## Change in volume per atom, maximum gap near the Fermi level and distance to the site's neighbours across a set of point defects in crystals that contain oxygen

The table below lists the calculated change in volume per atom, maximum gap near the Fermi level and distance to the site's neighbours of 9 point defects in crystals that contain oxygen, obtained with N12 in VASP 6.6.1.

\begin{tabular}{lrrrrr}
\hline
crystal & crystal structure & defect & change in volume (\%) & max. gap near the Fermi level (eV) & mean distance to neighbours (Å) \\
\hline
LiNbO3 & R3c & 25\% Ru & 0.3 & 1.5 & 2.10 \\
WO3 & P6/mmm & 11.1\% Ti & 0.5 & 0.8 & 1.92 \\
BaSrCa2Sb2O & I4mm & As-doped, cell of 35 atoms & 3.9 & 0.3 & 2.73 \\
TaInO4 & P2/c & Zn-doped, cell of 24 atoms & -1.0 & 3.8 & 2.13 \\
ZrSiO4 & I4\_1/amd & B-doped, cell of 48 atoms & -1.2 & 4.4 & 1.47 \\
AlAgO2 & P6\_3/mmc & In-doped, cell of 32 atoms & 4.3 & 1.6 & 2.09 \\
LaAlO3 & R-3c & Lu-doped, cell of 40 atoms & -0.8 & 3.8 & 2.61 \\
BaNiO3 & P6\_3mc & Pt-doped, cell of 30 atoms & 3.0 & 1.1 & 2.00 \\
InAgO2 & R-3m & Hg-doped, cell of 28 atoms & 1.5 & 0.4 & 2.34 \\
\hline
\end{tabular}

The maximum gap near the Fermi level and the change in volume per atom tend to run counter to each other, with a larger maximum gap near the Fermi level generally accompanied by a smaller change in volume per atom. In-doped AlAgO2 does not fit this tendency: its maximum gap near the Fermi level is larger than that of WO3 with 11.1% Ti (1.6 eV against 0.8 eV), yet its change in volume per atom is larger (4.3 % against 0.5 %). The largest maximum gap near the Fermi level in the table belongs to B-doped ZrSiO4 (4.4 eV), and the smallest to As-doped BaSrCa2Sb2O (0.3 eV).